Calculations with MACE-MPA-0 in MACE 0.3.16 supplied the density and volume per atom for the 12 crystals that contain rubidium listed here. The column for mean atomic mass stands apart from the others, since it is obtained from the formula alone. These calculations do not reveal whether each crystal can be made in practice. Some of the structures considered here are purely hypothetical.

```
crystal               mean atomic mass (u)  density (g/cm³)  volume per atom (Å³)
RbRu2Ge2 (Fddd)                       86.6             6.38                  22.5
RbNaTa4O12 (F-43m)                    56.9             5.69                  16.6
Cs2RbF3 (I4/mmm)                      68.0             4.23                  26.7
RbInSiO4 (P6_3)                       41.8             3.84                  18.0
RbCuAgBr4 (P4_2/mmc)                  82.4             3.78                  36.2
Rb6Br5Cl (C2/m)                       79.0             3.65                  36.0
RbAlGeO4 (P6_3)                       35.6             3.53                  16.7
Rb5AgTe3 (P-62m)                     102.0             3.38                  50.1
Rb2Sr8Si3S5 (Fmm2)                    62.0             3.36                  30.6
RbKInCuCl6 (F-43m)                    51.6             3.21                  26.7
RbAlSiO4 (P6_3)                       29.2             3.09                  15.7
Rb5ICl4 (P4/mmm)                      69.6             2.94                  39.3
```

The volume per atom ranges from 15.7 Å³ for RbAlSiO4 to 50.1 Å³ for Rb5AgTe3. Read row by row, the table suggests that the volume per atom mostly follows the mean atomic mass upward. The tendency does not hold everywhere. For RbRu2Ge2, the mean atomic mass is 86.6 u, above the 62.0 u of Rb2Sr8Si3S5, but the volume per atom of RbRu2Ge2, 22.5 Å³, is smaller than that of Rb2Sr8Si3S5, 30.6 Å³. For the 4 members of the table that contain oxygen, the mean volume per atom comes to 16.8 Å³. The other crystals reach a mean of 33.5 Å³.